Calculations with PET-OMAD-S, carried out in UPET 0.3.1, provide the elastic constant C13, Poisson's ratio and elastic constant C11 of the 11 crystals of three elements listed below.

```
crystal,structure,C13 (GPa),Poisson's ratio,C11 (GPa)
Sc3In2N5,R-3m,95.8,0.2566,375.7
RbTcO4,I4_1/a,14.3,0.3125,29.4
ZnPtSn2,P-3m1,55.7,0.3707,97.5
TaNbC2,P3m1,217.9,0.2855,473.5
Ga3InP4,I-42m,57.5,0.2793,108.6
AlIn3As4,P3m1,29.9,0.2965,92.2
Ta5NbC6,P-3m1,229.2,0.2851,495.8
NbGaC2,P3m1,102.9,0.3630,243.4
LuTlS2,R-3m,40.1,0.3370,67.2
Mg4GaSb,R-3m,25.6,0.2382,80.0
MgSiS3,R-3,47.5,0.2781,159.1
```

At 0.3707, the Poisson's ratio of ZnPtSn2 is the highest in this set. That of Mg4GaSb, at 0.2382, is the lowest. The values of Poisson's ratio do not follow those of elastic constant C11 in any recognizable pattern here.